The 6 crystals that contain chromium in the table are listed with their volume per atom and density of states near the Fermi level. These were obtained from calculations with AM05 in VASP. Unlike the other columns, the mean atomic mass is fixed by the chemical formula.

```
crystal  structure  volume per atom (Å³)  DOS within 0.2 eV of the Fermi level (states/eV per atom)  mean atomic mass (u)
CrSi     CsCl type                  11.4                                                      1.188                 40.04
CrSi      P6_3/mmc                  16.5                                                      0.879                 40.04
Cr3Si        Pm-3n                  11.0                                                      0.680                 46.02
CrRuCN      P6_3mc                   8.9                                                      0.664                 44.77
CrWN2         Imm2                   9.1                                                      0.620                 65.96
VCrB7C          Pm                   7.2                                                      0.114                 19.06
```

The volume per atom ranges from 7.2 Å³ for VCrB7C to 16.5 Å³ for CrSi (P6_3/mmc). In most cases, a crystal whose volume per atom is larger also has a higher density of states near the Fermi level. CrSi (P6_3/mmc) and CrSi (CsCl type) run against this tendency. CrSi (P6_3/mmc) has the larger volume per atom, 16.5 Å³ against 11.4 Å³, but its density of states near the Fermi level, 0.879 states/eV per atom, is lower than the 1.188 states/eV per atom of CrSi (CsCl type). The 3 crystals that contain silicon have a mean volume per atom of 13.0 Å³. The others have a mean of 8.4 Å³.